Calculated densities of states near the Fermi level of crystals that contain fluorine

Calculated densities of states near the Fermi level for 14 crystals that contain fluorine are given in the table. The calculations used r2SCAN+rVV10 as implemented in VASP. The crystal structures had been relaxed with PBE+D3(BJ) before these calculations. The mean atomic mass is not a result of the calculations. It follows directly from the formula.

```
crystal    structure  mean atomic mass (u)  DOS within 0.2 eV of the Fermi level (states/eV per atom)
WPF            P-6m2                    78                                                       0.85
TaNF            P3m1                    71                                                       0.82
ReAsF          P-6m2                    93                                                       0.70
TaPF            P3m1                    77                                                       0.60
AgF2          rutile                    49                                                       0.55
AgF2          P2_1/c                    49                                                       0.50
SnBiF           P3m1                   116                                                       0.46
NbPF           P-6m2                    48                                                       0.41
TaSbF           P3m1                   107                                                       0.35
TaAsF           P3m1                    92                                                       0.27
NbSbAs2F2      P-6m2                    67                                                       0.26
In2BiF        P4/nmm                   114                                                       0.26
TaSbAs2F2      P-6m2                    82                                                       0.25
HgPbF6        P4/mmm                    65                                                       0.13
```

At the upper end of the density of states near the Fermi level values is WPF with 0.85 states/eV per atom. At the lower end is HgPbF6 with 0.13 states/eV per atom. The density of states near the Fermi level does not follow the mean atomic mass in any recognisable pattern here. A mean density of states near the Fermi level of 0.29 states/eV per atom is found for the 3 crystals that contain antimony, compared with 0.50 states/eV per atom for the remainder.